# Calculated density of states near the Fermi level, degree of spin polarisation near the Fermi level and maximum atomic spin moment of crystals that contain cobalt

Calculated values of the density of states near the Fermi level, degree of spin polarisation near the Fermi level and maximum atomic spin moment are given below for 17 crystals that contain cobalt. They were obtained with r2SCAN, using VASP. The geometries had been obtained in advance by relaxation with PBEsol.

```
crystal      structure  DOS within 0.2 eV of the Fermi level (states/eV per atom)  degree of spin polarisation (%)  max. spin moment of an atom (μB)
Al2Co3Ru3        P-6m2                                                      1.167                            27.54                               1.7
Mn2Co             Fmmm                                                      1.141                            42.99                               1.8
CoRh              P3m1                                                      1.106                            21.08                               2.0
Co2NiIr         P2_1/m                                                      0.893                            43.52                               2.0
MnCoPd           P-3m1                                                      0.845                            48.76                               3.8
MnCo2Pt5          Cmmm                                                      0.767                            19.75                               3.9
Al2Co2Cu        I4/mmm                                                      0.703                            60.18                               1.5
Cd2Fe3Co3C2       P4mm                                                      0.702                            56.14                               2.4
Fe3Co3Pd            R3                                                      0.655                            63.85                               2.9
Fe7Co            Im-3m                                                      0.562                            51.89                               2.7
Al3Co            P-6m2                                                      0.510                            12.88                               0.8
CoRuBi2O6       P4/mmm                                                      0.475                            71.24                               2.4
Fe3Co4Pt          Cmmm                                                      0.468                            48.89                               3.0
AlCo4Ge3            R3                                                      0.345                             2.22                               0.9
NbCo2Ni         P4/mmm                                                      0.321                            78.51                               0.6
Al4CoNi2Ru        Pmmm                                                      0.287                            16.41                               0.6
CdCoS2             R3m                                                      0.242                            24.37                               2.4
```

The density of states near the Fermi level ranges from 0.242 states/eV per atom for CdCoS2 to 1.167 states/eV per atom for Al2Co3Ru3. Within this set of crystals, the density of states near the Fermi level shows no evident dependence on the maximum atomic spin moment. A mean density of states near the Fermi level of 0.918 states/eV per atom is obtained for the 3 crystals that contain manganese, as compared with 0.603 states/eV per atom for the others.